Below are 20 crystals of space group I4/mmm that contain oxygen with their elastic constant C33, volume per atom and elastic constant C44, calculated with PET-OMAD-S using UPET.

```
crystal	C33 (GPa)	volume per atom (Å³)	C44 (GPa)
Ba3Mo2O7	213.85	14.3	53.28
Ba2SnO4	193.48	16.3	39.55
Ba2HfO4	187.94	16.4	44.77
Mg2HgO3	172.55	11.4	50.24
Na2HgO2	170.76	15.4	20.38
BaO2	141.54	16.2	28.65
Bi2SeO2	139.87	18.2	11.16
Ba3In2O5F2	125.37	16.6	30.39
Ca4P2O	123.57	21.1	41.11
K2HgO2	97.21	21.0	10.81
Ca4Sb2O	94.01	24.8	27.95
Ba3In2Cl2O5	86.92	18.6	24.03
Ca4Bi2O	84.78	25.7	24.44
RbO2	81.67	18.9	1.36
Rb2HgO2	75.29	23.9	9.51
CsO2	70.67	22.1	1.39
KCuO	59.01	19.2	8.68
Cs2HgO2	55.51	27.4	8.48
KAgO	54.86	21.6	7.52
KLiO	53.26	19.5	4.95
```

Ordering the crystals by rising elastic constant C33 puts them roughly in order of rising elastic constant C44 too. Na2HgO2 and Ca4P2O go against this. Na2HgO2 has the higher elastic constant C33 (170.76 GPa against 123.57 GPa), yet its elastic constant C44 is lower (20.38 GPa against 41.11 GPa). In the table, 6 crystals contain barium. Their mean elastic constant C33 is 158.18 GPa, compared with 95.22 GPa for the rest. Swapping one element for the next one down its group lowers the elastic constant C33 each time: Na2HgO2 170.76 GPa, K2HgO2 97.21 GPa, Rb2HgO2 75.29 GPa, Cs2HgO2 55.51 GPa.